Density and formation energy for crystals of space group R-3m

We calculated the density and formation energy of 17 crystals of space group R-3m. The method was LDA, and the program was GPAW. The results are in the table. The mean atomic mass in the table followed directly from each formula.

```
crystal     mean atomic mass (u)  density (g/cm³)  formation energy (eV/atom)
SiB4                        14.3             2.67                       0.247
Li5Zr2                      31.0             2.81                       0.375
Na2ICl                      52.1             3.40                      −1.734
TiAl2B6                     18.5             3.74                      −0.359
Li5Sn2                      38.9             3.84                      −0.464
Ba2PCl                      85.3             4.32                      −1.768
CsICl2                      82.7             4.40                      −1.445
As3P                        63.9             5.47                       0.022
GaSb                        95.7             5.70                      −0.061
Sn2AsI                     109.8             6.36                      −0.322
CdSnSe2                     97.3             6.86                      −0.437
Ca2Pt3O8                    61.0             8.03                      −1.721
Bi2Se3                     131.0             8.05                      −0.362
HgPbS2                     118.0             8.84                      −0.390
Mn2Co4SiSb                  61.9             8.95                      −0.182
ZrHf                       134.9            10.61                       0.045
ReW3                       184.4            20.29                       0.059
```

- ReW3 had the highest density in the table, 20.29 g/cm³. SiB4 had the lowest, 2.67 g/cm³.
- We saw a tendency in the table. Where the mean atomic mass was higher, the density was mostly higher too.
- Sn2AsI went against this. Its mean atomic mass was higher than that of Mn2Co4SiSb (109.8 u against 61.9 u). Yet its density was lower: 6.36 g/cm³ against 8.95 g/cm³.
- The atoms of Sn2AsI were heavier, yet Sn2AsI was the less dense crystal. Its atoms took up more room: 28.684 Å³ per atom against 11.495 Å³ for Mn2Co4SiSb. Density is mean atomic mass over volume per atom. The extra room more than made up for the mass.
- Another case went against the trend. We compared Ba2PCl with Ca2Pt3O8. The mean atomic mass was higher for Ba2PCl (85.3 u against 61.0 u). The density of Ba2PCl was lower than that of Ca2Pt3O8, though (4.32 g/cm³ against 8.03 g/cm³).
- The volume per atom of Ba2PCl was 32.774 Å³. For Ca2Pt3O8 it was 12.617 Å³. That difference explained the result. Ba2PCl had the heavier atoms but was still the less dense of the two, because density is mass per atom over volume per atom.